For 12 hydrogen interstitials, the maximum shift of a host atom and defect formation energy were calculated with PBEsol. The calculations were done in the unnamed code. The table shows the results.

```
crystal    crystal structure                                                                       defect  max. shift of a host atom (Å)  defect formation energy (eV)
C                   P6_3/mmc                                             H interstitial, cell of 73 atoms                           0.35                         5.174
Cd5HgSe5S                 R3                                             H interstitial, cell of 25 atoms                           0.53                         1.404
WGe2                  I4/mmm                                             H interstitial, cell of 49 atoms                           0.17                         1.002
Cu2AgAsS4              I-42m                                             H interstitial, cell of 41 atoms                           0.77                         0.697
Al4NiPt3                  R3                                             H interstitial, cell of 33 atoms                           0.16                         0.522
Ti3NbO8                 Cmmm                                             H interstitial, cell of 25 atoms                           0.25                         0.505
Ti8Si7Ge                C2/m                                             H interstitial, cell of 33 atoms                           0.41                         0.498
Pt                       fcc                                             H interstitial, cell of 28 atoms                           0.03                         0.480
TiMo8                 I4/mmm                                             H interstitial, cell of 28 atoms                           0.07                        -0.043
Nb3Ga                  Pm-3n                                             H interstitial, cell of 33 atoms                           0.09                        -0.406
Mg14GaMo                Amm2                                             H interstitial, cell of 33 atoms                           0.07                        -0.492
V2C                CdI2 type  H interstitial, +2.25% biaxial strain in the (0001) plane, cell of 28 atoms                           0.06                        -0.808
```

Most crystals with a larger maximum shift of a host atom also show a higher defect formation energy. This does not have to hold for every pair. The trend does not hold for the H interstitial in Cu2AgAsS4 and the H interstitial in C. The H interstitial in Cu2AgAsS4 has a maximum shift of a host atom of 0.77 Å, while the H interstitial in C has 0.35 Å. However, the H interstitial in Cu2AgAsS4 has a defect formation energy of 0.697 eV, which is lower than the 5.174 eV of the H interstitial in C. The largest maximum shift of a host atom in the table belongs to the H interstitial in Cu2AgAsS4 (0.77 Å). The smallest maximum shift of a host atom belongs to the H interstitial in Pt (0.03 Å).